Work function and density of states near the Fermi level of films that contain silicon: calculated values

Listed below are 7 films that contain silicon with their work function and density of states near the Fermi level. These are calculated values, obtained with PBEsol in GPAW.

```
crystal	crystal structure	film	work function (eV)	DOS within 0.2 eV of the Fermi level (states/eV per atom)
CoNiSi4(100)	Pmmn	5.7 Å	4.98	0.50
NiPtSi2(010)	–	11 Å, Si at the surface	4.93	0.34
TiIrSi2(100)	Pmn2_1	7.8 Å	4.76	0.57
Si2Sn(100)	–	9 Å, Si at the surface	4.65	0.62
Nb2SiAsP2(100)	–	8 Å, Si at the surface	4.04	0.45
Ti2SiGe(100)	–	7 Å, Ti at the surface	3.98	0.71
TiNiSi2(001)	–	10 Å, Ti at the surface	3.64	0.67
```

Crystals with a higher density of states near the Fermi level tend, on the whole, to have a smaller work function. This does not hold for TiIrSi2(100) and Nb2SiAsP2(100). The density of states near the Fermi level of TiIrSi2(100) is higher, at 0.57 states/eV per atom against 0.45 states/eV per atom, but its work function is larger, at 4.76 eV against 4.04 eV. The work function ranges from 3.64 eV for TiNiSi2(001) to 4.98 eV for CoNiSi4(100). Taking separately the 3 crystals that contain titanium, I find a mean work function of 4.13 eV, compared with 4.65 eV for the other crystals.